I calculated the density of states near the Fermi level and Fermi velocity of 11 crystals of three elements with PBEsol in FLEUR MaX-R8.1 and list the results in the table below. The structures used here had been relaxed beforehand with LDA, a different method. The mean atomic mass is taken from the formula of each crystal and does not come from the computations.

| crystal | mean atomic mass (u) | DOS within 0.2 eV of the Fermi level (states/eV per atom) | mean Fermi velocity (×10⁵ m/s) |
|---|---|---|---|
| ZrTiN2 (P4/mmm) | 41.78 | 0.4 | 7.517 |
| Mn2FeNi (P4/mmm) | 56.10 | 1.3 | 2.730 |
| Li2AgSn (Heusler) | 60.12 | 0.3 | 11.200 |
| TiVGe2 (P-6m2) | 61.02 | 0.6 | 4.086 |
| TiTaSi2 (Cmmm) | 71.25 | 0.5 | 4.604 |
| TaMoN2 (P-6m2) | 76.23 | 0.5 | 3.634 |
| NbAlRu2 (P4/mmm) | 80.51 | 0.3 | 4.628 |
| FeNi2Pt (Pmmm) | 92.08 | 1.0 | 2.723 |
| ErNiSb (half-Heusler) | 115.90 | 5.5 | 0.360 |
| AuPdSn2 (P-3m1) | 135.20 | 0.3 | 10.305 |
| InAuSn2 (P-3m1) | 137.30 | 0.4 | 9.368 |

As a rule, though not without exceptions, the crystals with a higher density of states near the Fermi level are those whose Fermi velocity is lower. An exception is found for InAuSn2 and NbAlRu2: the density of states near the Fermi level of InAuSn2 is higher (0.4 states/eV per atom against 0.3 states/eV per atom), yet its Fermi velocity is higher (9.368 ×10⁵ m/s against 4.628 ×10⁵ m/s). The mean density of states near the Fermi level is 2.6 states/eV per atom for the 3 crystals that contain nickel and 0.4 states/eV per atom for those that do not.